Band gap and density of crystals of space group R-3 that contain oxygen

Below are band gap and density of 9 crystals of space group R-3 that contain oxygen. None of the values is measured. They were computed in VASP with LDA.

| crystal | band gap (eV) | density (g/cm³) |
|---|---|---|
| ScAlO3 | 4.45 | 4.1 |
| La2ScAlO6 | 4.38 | 6.4 |
| LiAsO3 | 3.85 | 4.7 |
| TiZnO3 | 2.97 | 5.4 |
| Ba3CaO8 | 2.46 | 4.9 |
| GaAuC2O6 | 1.35 | 6.2 |
| CrAuC2O6 | 1.06 | 6.0 |
| FeAuC2O6 | 0.00 | 6.1 |
| VOF | 0.00 | 4.7 |

ScAlO3 and La2ScAlO6 have nearly the same band gap: 4.45 eV and 4.38 eV. Their densities differ clearly: 4.1 g/cm³ and 6.4 g/cm³. Knowing the band gap of a crystal here says little about its density. Mean band gap: 0.80 eV for the 3 crystals that contain carbon, 3.02 eV for all others.